For 10 crystals of space group C2 that contain oxygen, the band gaps were calculated with PBE. The calculations were run in VASP 6.6.1, and the results are collected in the table below. The structures were not relaxed at the level used here. They were relaxed beforehand with PBEsol. The mean atomic mass is not a calculated result. It follows directly from the chemical formula.

<table>
<tr><th>crystal</th><th>mean atomic mass (u)</th><th>band gap (eV)</th></tr>
<tr><td>In3Cu5O4</td><td>60.52</td><td>0.00</td></tr>
<tr><td>K2Ag2SiGeO6</td><td>40.89</td><td>1.31</td></tr>
<tr><td>Cs2Ag2SiGeO6</td><td>56.52</td><td>1.62</td></tr>
<tr><td>Si2GePbO8</td><td>38.67</td><td>2.04</td></tr>
<tr><td>GeSnO4</td><td>42.56</td><td>2.50</td></tr>
<tr><td>Si4GeSnO12</td><td>27.54</td><td>3.75</td></tr>
<tr><td>LaYGe2O7</td><td>44.10</td><td>4.00</td></tr>
<tr><td>HfSi2GeO8</td><td>36.27</td><td>4.42</td></tr>
<tr><td>HfSi3O8</td><td>32.56</td><td>5.12</td></tr>
<tr><td>ZrSi2O6</td><td>27.04</td><td>5.29</td></tr>
</table>

Crystals with a larger band gap tend to have a lower mean atomic mass. The tendency does not hold for LaYGe2O7 and Si2GePbO8. Of the two, LaYGe2O7 has the larger band gap, at 4.00 eV compared with 2.04 eV. Its mean atomic mass, however, is higher: 44.10 u compared with 38.67 u. The band gap ranges from 0.00 eV for In3Cu5O4 to 5.29 eV for ZrSi2O6.